Calculated band gaps of crystals of space group P3m1

The band gaps of 6 crystals of space group P3m1 were calculated with PBE0 in PySCF 2.15.1, and the results are collected in the following table. The calculations were performed on structures relaxed beforehand with rev-vdW-DF2. Unlike the other columns, the mean atomic mass is determined by the formula alone and was not calculated.

```
crystal    band gap (eV)  mean atomic mass (u)
W2Te3S              1.47                   130
Mo2Te3Se            1.70                   109
WMoTeSe3            1.74                   107
Mo2Te3S             1.27                   101
GaB3Sb2N2           0.00                    47
GaB3P2N2            1.82                    24
```

No crystal in the table exceeds the band gap of GaB3P2N2 (1.82 eV), and none falls below that of GaB3Sb2N2 (0.00 eV). Band gap and mean atomic mass do not appear to be related in any clear way here.